This table gives the minimum optical phonon frequency and effective electron mass of 7 crystals of space group P-43m as calculated with LDA in SIESTA.

```
crystal   min. optical phonon at Γ (cm⁻¹)  electron mass (mₑ)
Zn3CdO4                              95.5                 0.1
Al3InAs4                             69.1                 0.2
TaAu3S4                              29.2                 0.3
Zr3HfS8                              19.9                 0.3
Tl4SnS4                              23.1                 0.4
Y2Mg3As4                             65.2                 0.4
NbCu3S4                              89.3                 1.2
```

Of all crystals in the table, Zn3CdO4 has the highest minimum optical phonon frequency, at 95.5 cm⁻¹, and Zr3HfS8 the lowest, at 19.9 cm⁻¹. Between the effective electron mass and the minimum optical phonon frequency, no consistent trend can be seen here. If only the 4 crystals that contain sulfur are taken, the mean minimum optical phonon frequency is 40.4 cm⁻¹. For the crystals that remain it is 76.6 cm⁻¹.